The table lists the formation energy, density and effective electron mass of 10 crystals of space group I4mm, which we calculate with r2SCAN+rVV10 in the unnamed code. The formula fixes the mean atomic mass, so this column is not a calculated result.

```
crystal      mean atomic mass (u)  formation energy (eV/atom)  density (g/cm³)  electron mass (mₑ)
ZrTiGe2O6                      38                       −2.39              4.8               0.420
YSc7In4N12                     43                       −1.45              5.9               0.294
Sr3PbO4                        67                       −2.41              6.6               0.707
Mg5CdPb6O12                    70                       −1.71              6.6               0.425
MgCdPb2O4                      77                       −1.42              7.3               0.378
BaSrCa2Sb2O                    81                       −1.92              4.6               0.198
ZnCdPb2O4                      82                       −1.11              7.9               0.322
CdGePb2O4                      83                       −1.08              7.9               1.659
Sr2Ca2BiSbO                    86                       −1.86              5.1               0.205
SrPb3O4                        97                       −1.64              8.4               0.431
```

Among the crystals, CdGePb2O4 reaches the highest formation energy with −1.08 eV/atom, while Sr3PbO4 shows the lowest formation energy with −2.41 eV/atom. In most cases a higher formation energy comes with a higher density.

A case that does not fit is the comparison of Sr2Ca2BiSbO (formation energy −1.86 eV/atom, density 5.1 g/cm³) with Sr3PbO4 (formation energy −2.41 eV/atom, density 6.6 g/cm³), where the higher formation energy is accompanied by a lower density. For the 4 crystals that contain cadmium, the mean formation energy is −1.33 eV/atom, compared with −1.95 eV/atom for the rest. The formation energy barely separates ZrTiGe2O6 (−2.39 eV/atom) from Sr3PbO4 (−2.41 eV/atom), while the density does: 4.8 g/cm³ against 6.6 g/cm³.